## Crystals that contain beryllium: band gap and minimum optical phonon frequency

Calculations with r2SCAN in GPAW 26.7.0 gave the band gap and minimum optical phonon frequency of 6 crystals that contain beryllium, which are collected in the table.

```
crystal,band gap (eV),min. optical phonon at Γ (cm⁻¹)
Zn3BeTe4 (P3m1),2.1,38.1
Sc2BeP2Te (P-6m2),0.7,64.5
ZrBeSi (P6_3/mmc),0.0,182.4
HfBe2 (P6/mmm),0.0,374.8
NaBeSb (P6_3/mmc),1.2,49.8
CaBe2As2 (P-3m1),1.0,94.6
```

In general, the minimum optical phonon frequency is lower where the band gap is larger. Against the tendency, CaBe2As2 shows a larger band gap than Sc2BeP2Te (1.0 eV against 0.7 eV) together with a higher minimum optical phonon frequency (94.6 cm⁻¹ against 64.5 cm⁻¹).